Results for crystals of the CdI2 type: Fermi velocity, lattice parameter c and mean nearest-neighbour distance

For 14 crystals of the CdI2 type, the Fermi velocity, lattice parameter c and mean nearest-neighbour distance were calculated with PBE, using Quantum ESPRESSO 7.5, and the results are collected in the table.

```
crystal,mean Fermi velocity (×10⁵ m/s),c (Å),mean nearest-neighbour distance (Å)
V2C,2.082,4.523,2.0222
Co2Ir,3.144,6.252,2.5154
Ag2O,3.495,4.988,2.3417
Co2Pd,3.691,6.306,2.4964
Ta2Ge,3.716,5.742,2.6564
Al2Co,4.798,6.121,2.4581
NiTe2,5.482,5.285,2.6110
RhIr2,6.033,6.681,2.7215
SrSi2,6.120,5.158,2.6792
PdTe2,6.318,5.214,2.7381
PtBi2,8.294,5.588,2.7940
Al2Cu,10.097,6.204,2.5711
Ag2Au,12.784,7.162,2.9184
Al2Si,13.666,6.732,2.7536
```

In the Fermi velocity column, the top value is found for Al2Si and the bottom value for V2C, 13.666 ×10⁵ m/s and 2.082 ×10⁵ m/s respectively. As a rule, where the mean nearest-neighbour distance is larger, the Fermi velocity is higher too. The mean nearest-neighbour distance of RhIr2 is larger than that of Al2Cu, 2.7215 Å compared with 2.5711 Å, and still its Fermi velocity is lower: 6.033 ×10⁵ m/s for RhIr2, 10.097 ×10⁵ m/s for Al2Cu. The 3 crystals that contain aluminium have a mean Fermi velocity of 9.520 ×10⁵ m/s, the others one of 5.560 ×10⁵ m/s.